### Computed maximum atomic spin moment, volume per atom and formation energy across crystals that contain nickel

Using PBE in VASP, the maximum atomic spin moment, volume per atom and formation energy were calculated for 6 crystals that contain nickel, and the results are tabulated below. Mean atomic masses are given for reference and follow from the formulae.

| crystal | structure | max. spin moment of an atom (μB) | volume per atom (Å³) | formation energy (eV/atom) | mean atomic mass (u) |
|---|---|---|---|---|---|
| Ti2NbNiIr2 | Pmma | 0.00 | 14.9 | -0.613 | 105 |
| La2In11Ni15 | Cm | 0.00 | 16.7 | -0.219 | 86 |
| Y3Ni13B2 | P6/mmm | 0.33 | 12.8 | -0.432 | 58 |
| MnFeNi2 | P4mm | 2.26 | 11.0 | 0.038 | 57 |
| NaNi3SiGe | Imm2 | 0.00 | 14.3 | -0.324 | 50 |
| CoNi3B2 | C2 | 0.32 | 8.7 | -0.264 | 43 |

Where the volume per atom is larger, the maximum atomic spin moment is mostly smaller. For Y3Ni13B2 and CoNi3B2 the order is different: Y3Ni13B2 has the larger volume per atom (12.8 Å³ versus 8.7 Å³), while its maximum atomic spin moment (0.33 μB) is larger than that of CoNi3B2 (0.32 μB).